Calculated band gap and mean nearest-neighbour distance of crystals that contain oxygen

This section reports calculated band gap and mean nearest-neighbour distance for 11 crystals that contain oxygen. All values were obtained with PBEsol as implemented in SIESTA.

```
crystal            structure  band gap (eV)  mean nearest-neighbour distance (Å)
HfSnO4                  Pmmm           1.63                               2.0788
SrLa2Sn3O9             P-3m1           0.00                               2.2175
BaZrGa2O6                R32           2.44                               2.0385
HfTiO2                   P-6           0.00                               2.0809
RbAuO2                  Cmcm           1.34                               2.2152
SrNbO3      cubic perovskite           0.00                               2.1786
HfNbO4                  R-3m           0.00                               2.1590
TaAlO4                    Pc           3.14                               1.8756
TiSnPb2O6              Fm-3m           2.46                               2.1399
Sc3AlO                 Pm-3m           0.00                               2.3551
KAlO2                  Fd-3m           2.92                               2.1378
```

The mean nearest-neighbour distance ranges from 1.8756 Å for TaAlO4 to 2.3551 Å for Sc3AlO. Crystals with a larger band gap tend to have a smaller mean nearest-neighbour distance, although the relation is not strict. One departure from the trend concerns RbAuO2 and HfTiO2. With a band gap of 1.34 eV, RbAuO2 lies above HfTiO2 at 0.00 eV, but its mean nearest-neighbour distance, 2.2152 Å, is larger than that of HfTiO2, 2.0809 Å.